This table contains 15 films with (100) faces together with their work function, density of states near the Fermi level and surface energy, each calculated with PBE as implemented in GPAW.

| crystal | crystal structure | film | work function (eV) | DOS within 0.2 eV of the Fermi level (states/eV per atom) | surface energy (J/m²) |
|---|---|---|---|---|---|
| IrWO4(100) | Cmmm | 13.2 Å | 5.738 | 0.498 | 1.57 |
| WP(100) | Pnma | 11.5 Å | 4.920 | 0.490 | 2.23 |
| CoNiCuMo(100) | I-4m2 | 5.4 Å | 4.645 | 1.352 | 2.45 |
| HfCo2Si2(100) | I4/mmm | 5.6 Å | 4.543 | 1.076 | 2.54 |
| MgAgSb(100) | P4/nmm | 6.7 Å | 4.346 | 0.166 | 0.47 |
| WMoSi4(100) | Cmmm | 6.8 Å | 4.255 | 0.670 | 2.20 |
| CoMo2S4(100) | C2/m | 5.6 Å | 3.875 | 0.973 | 2.36 |
| TiNbB2(100) | Pmn2_1 | 9.3 Å | 3.856 | 0.540 | 3.25 |
| LaCu2Si2(100) | I4/mmm | 4.2 Å | 3.713 | 0.413 | 1.37 |
| TaMn(100) | Cmmm | 11.1 Å | 3.623 | 0.798 | 2.29 |
| ScNbB2(100) | Pmn2_1 | 6.3 Å | 3.505 | 0.467 | 2.55 |
| HfTi2(100) | C2/m | 21.2 Å | 3.429 | 1.241 | 2.06 |
| Y3Ag2(100) | P4/mbm | 8.3 Å | 3.390 | 1.344 | 1.02 |
| Hf2CN(100) | C2/m | 14.6 Å | 3.178 | 0.250 | 3.23 |
| Ti3NbN4(100) | I4/mmm | 8.6 Å | 2.796 | 0.529 | 1.26 |

Within this table, the work function cannot be inferred from the surface energy. The two show no clear trend. The largest work function in the table is found for IrWO4(100), with 5.738 eV. The smallest work function is that of Ti3NbN4(100), with 2.796 eV.